**The minimum optical phonon frequency and density of crystals that contain bismuth**

For 15 crystals that contain bismuth, the following table gives the minimum optical phonon frequency and density. All values were calculated with PET-OMat-S+D3(BJ), using UPET 0.3.1.

| crystal | min. optical phonon at Γ (cm⁻¹) | density (g/cm³) |
|---|---|---|
| YNiBi (half-Heusler) | 154 | 9.031 |
| VBiC2 (R3m) | 99 | 7.271 |
| Bi2SeO2 (I4/mmm) | 61 | 9.571 |
| TaBiC2 (R3m) | 51 | 9.408 |
| AgBiO2 (R-3m) | 46 | 7.864 |
| BiSbTe2Se (C2/m) | 42 | 7.181 |
| BiSb5Te6Se3 (Cm) | 41 | 6.641 |
| Bi2Sb4Te6Se3 (C2/m) | 34 | 6.884 |
| LuCuBiI (P3m1) | 30 | 8.153 |
| TaBiCl8 (P2) | 27 | 3.831 |
| BiSbS2I2 (Pmn2_1) | 27 | 6.120 |
| NbBiI8 (C2/m) | 23 | 5.615 |
| In4Bi2Te8Se (Cm) | 19 | 7.129 |
| Na2La2BiCl5 (I4/mmm) | -36 | 3.457 |
| Bi2SeS2 (P-3m1) | -44 | 5.669 |

Crystals with a higher minimum optical phonon frequency mostly have a higher density as well. An exception is BiSbTe2Se: its minimum optical phonon frequency is higher than that of LuCuBiI (42 cm⁻¹ against 30 cm⁻¹), yet its density is lower (7.181 g/cm³ against 8.153 g/cm³). No crystal in the table exceeds YNiBi in minimum optical phonon frequency, which reaches 154 cm⁻¹ there, and none falls below Bi2SeS2, at -44 cm⁻¹.

Where the table gives a negative phonon frequency, the frequency is in fact imaginary. This means the structure cannot be stable as it stands.